This table lists 17 point defects in crystals that contain cobalt. For each one it gives the change in volume per atom, distance to the site's neighbours and density of states near the Fermi level. All values were calculated with PBE in VASP.

| crystal | crystal structure | defect | change in volume (%) | mean distance to neighbours (Å) | DOS within 0.4 eV of the Fermi level (states/eV per atom) |
|---|---|---|---|---|---|
| Ti2Co3Rh3 | P-4m2 | 8.33% Ni | 0.136 | 2.612 | 1.162 |
| CoTe2 | Pnnm | 12.5% Ni | 0.507 | 2.626 | 0.739 |
| ZrCoP2 | P4/nmm | 25% Hf | -0.488 | 2.807 | 0.625 |
| Co | fcc | 6.25% Ni | 0.182 | 2.489 | 1.156 |
| Fe3CoNi2 | P4/mmm | 8.33% Ru, +1% biaxial strain in the (001) plane | 0.830 | 2.553 | 1.043 |
| Fe7Co4Ni3 | P4/mmm | 14.3% Mn | 1.307 | 2.594 | 0.956 |
| Al6CoRh | P-6m2 | Zn-doped, cell of 32 atoms | -0.027 | 2.492 | 0.221 |
| CoNiPd2 | P4/mmm | 25% Cu | 0.469 | 2.681 | 1.306 |
| Sr2CoH6 | Fm-3m | In-doped, cell of 36 atoms | 1.728 | 2.772 | 0.185 |
| Al2Co | P2/m | Hg-doped, cell of 24 atoms | 1.898 | 2.767 | 0.537 |
| MnFe2Co2Ni7 | Pmmm | 14.3% Cu | 0.832 | 2.545 | 0.829 |
| CoNi3Si4 | R3 | Pt-doped, cell of 32 atoms | 2.400 | 2.524 | 0.358 |
| Al5Co2 | C2/m | 25% Fe | -0.043 | 2.661 | 0.445 |
| Co3S4 | Fd-3m | 12.5% Te | 4.589 | 2.497 | 0.590 |
| Fe2CoNi | Pmmm | 12.5% Pt | 1.575 | 2.583 | 1.026 |
| TaNbCo4 | P-3m1 | 25% Zr | 1.148 | 2.850 | 1.460 |
| NbCo3 | P4/mmm | 16.7% Pt, −2% biaxial strain in the (001) plane | 3.540 | 2.581 | 0.756 |

The density of states near the Fermi level runs from 0.185 states/eV per atom for In-doped Sr2CoH6 up to 1.460 states/eV per atom for TaNbCo4 with 25% Zr. What about the change in volume per atom and the density of states near the Fermi level? In this table I don't see a clear link between them. Average the density of states near the Fermi level over the 3 crystals that contain aluminium. You get 0.401 states/eV per atom. Over the rest, 0.871 states/eV per atom.